Using SevenNet, I obtained the elastic constant C13, Debye temperature, elastic constant C44 and volume per atom of 8 crystals of three elements at the SevenNet-l3i5 level. These calculated values are listed in the table.

| crystal | structure | C13 (GPa) | elastic Debye temperature (K) | C44 (GPa) | volume per atom (Å³) |
|---|---|---|---|---|---|
| TiAl3O6 | R3 | 130 | 817 | 101.48 | 9.3 |
| CdSiN2 | P3m1 | 94 | 452 | 44.28 | 12.3 |
| NbCo6Mo | P-6m2 | 183 | 358 | 53.35 | 11.8 |
| Rb2Hf2O5 | P4/mmm | 43 | 329 | 37.94 | 16.8 |
| Sn2SeO3 | R-3m | 48 | 311 | 38.08 | 17.5 |
| Al4CuRu | I422 | 81 | 309 | 30.14 | 15.6 |
| In2SbP | P-4m2 | 34 | 211 | 24.11 | 31.4 |
| MgMn2Te3 | P-3m1 | 27 | 181 | 12.86 | 25.2 |

I find the largest volume per atom for In2SbP (31.4 Å³) and the smallest volume per atom for TiAl3O6 (9.3 Å³). I observe a general tendency for the elastic constant C13 to be lower in crystals whose volume per atom is larger, with some exceptions. This does not hold for NbCo6Mo and TiAl3O6. Although NbCo6Mo has the larger volume per atom (11.8 Å³ against 9.3 Å³), its elastic constant C13 (183 GPa) is higher than that of TiAl3O6 (130 GPa).